Point defects in crystals that contain copper: density of states near the Fermi level and distance to the site's neighbours

Tabulated are calculated density of states near the Fermi level and distance to the site's neighbours (r2SCAN+D3(BJ), VASP) for 6 point defects in crystals that contain copper.

```
crystal	crystal structure	defect	DOS within 0.4 eV of the Fermi level (states/eV per atom)	mean distance to neighbours (Å)
Ta2CuS4	P3m1	C-doped, cell of 28 atoms	0.4	1.922
CuTe	Pmmn	6.25% Bi	0.3	2.781
Cu3Ag	P4/mmm	16.7% Au, −2% biaxial strain in the (001) plane	0.3	2.663
CuAu2Sn3	Cmc2_1	16.7% As	0.4	2.761
CaCu2O3	Pmmn	16.7% H	0.2	1.657
Cu2TeS	P4mm	12.5% Br	0.5	2.524
```

Among these crystals, CuTe with 6.25% Bi shows the largest distance to the site's neighbours and CaCu2O3 with 16.7% H the smallest, with 2.781 Å and 1.657 Å. Distance to the site's neighbours and density of states near the Fermi level show no clear relation in this table.